**Computed density of states near the Fermi level and volume per atom for crystals of space group P2_1/m**

Each of the 11 crystals of space group P2_1/m below is given with its density of states near the Fermi level and volume per atom. These were calculated with r2SCAN in the unnamed plane-wave code.

```
crystal   DOS within 0.2 eV of the Fermi level (states/eV per atom)  volume per atom (Å³)
CoNiSiGe                                                      0.261                12.465
Ti2CoCu                                                       0.988                13.787
Ti2CuRu                                                       0.836                14.707
PdPtSiGe                                                      0.273                15.656
WMo                                                           0.461                15.779
TiMo                                                          1.056                15.943
TiW                                                           1.093                16.107
AgMo                                                          0.492                16.468
NbMo                                                          0.614                16.675
Ni3Te2                                                        0.779                17.328
CaSb2                                                         0.161                29.410
```

The density of states near the Fermi level and the volume per atom show no clear relation here. CaSb2 has the largest volume per atom in the table, 29.410 Å³. CoNiSiGe has the smallest volume per atom, 12.465 Å³.